Below you will find 11 crystals that contain tellurium. Their maximum zone-centre phonon frequency without LO shift, volume per atom and density were computed with PBE in VASP. The mean atomic mass in the table is not a calculated result. It follows directly from the formula.

```
crystal     structure  max. phonon at Γ, no LO shift (cm⁻¹)  volume per atom (Å³)  mean atomic mass (u)  density (g/cm³)
Zn4Te2SeS        P3m1                                 290.7                 25.65                  78.5             5.08
La2MgP2Te       P-6m2                                 484.7                 34.42                  81.9             3.95
Y2Te2O          P-6m2                                 291.0                 27.92                  89.8             5.34
Cd2TeS           P3m1                                 242.4                 30.97                  96.1             5.15
Cd5Te2Se2S        R3m                                 257.2                 31.51                 100.7             5.31
MnCdTe2          P3m1                                 176.0                 34.12                 105.6             5.14
AgInTe2         P-4m2                                 162.9                 35.02                 119.5             5.67
CdTe           P6_422                                 153.4                 32.36                 120.0             6.16
InTe           I4/mcm                                 175.8                 33.66                 121.2             5.98
SnPbTeS        P4/mmm                                  98.7                 30.67                 121.4             6.57
In2Te3           Imm2                                 174.1                 38.25                 122.5             5.32
```

Crystals with a higher density tend to have a lower maximum zone-centre phonon frequency without LO shift, though not in every case. An example that breaks the pattern: Y2Te2O (density 5.34 g/cm³, maximum zone-centre phonon frequency without LO shift 291.0 cm⁻¹) and MnCdTe2 (density 5.14 g/cm³, maximum zone-centre phonon frequency without LO shift 176.0 cm⁻¹). Although the density of Y2Te2O is higher, its maximum zone-centre phonon frequency without LO shift is higher. SnPbTeS comes out on top in density, at 6.57 g/cm³, while La2MgP2Te sits at the bottom with 3.95 g/cm³.